Crystals of space group I-43m: formation energy and minimum optical phonon frequency

Here we list formation energy and minimum optical phonon frequency for 8 crystals of space group I-43m. The calculations used PBEsol and were run in VASP.

| crystal | formation energy (eV/atom) | min. optical phonon at Γ (cm⁻¹) |
|---|---|---|
| Na3VSe4 | −0.8652 | 77.2 |
| GaIn3P4 | 0.1421 | 35.1 |
| Na3AsS4 | −0.7711 | 78.5 |
| Na3PS4 | −0.9027 | 75.7 |
| Na3BiSe4 | −0.6103 | 32.0 |
| Na3SbTe4 | −0.4814 | 23.3 |
| Na3SbS4 | −0.7750 | 66.5 |
| K3SbTe4 | −0.6193 | 28.9 |

- The minimum optical phonon frequency is highest for Na3AsS4 and lowest for Na3SbTe4. The values are 78.5 cm⁻¹ and 23.3 cm⁻¹.
- Crystals with a higher formation energy mostly have a lower minimum optical phonon frequency. There are exceptions.
- One exception is GaIn3P4. It has a higher formation energy than K3SbTe4 (0.1421 eV/atom against −0.6193 eV/atom), but its minimum optical phonon frequency is higher (35.1 cm⁻¹ against 28.9 cm⁻¹).
- Series with one element going down a group: Na3PS4 75.7 cm⁻¹, Na3AsS4 78.5 cm⁻¹, Na3SbS4 66.5 cm⁻¹. The minimum optical phonon frequency neither rises nor falls all the way.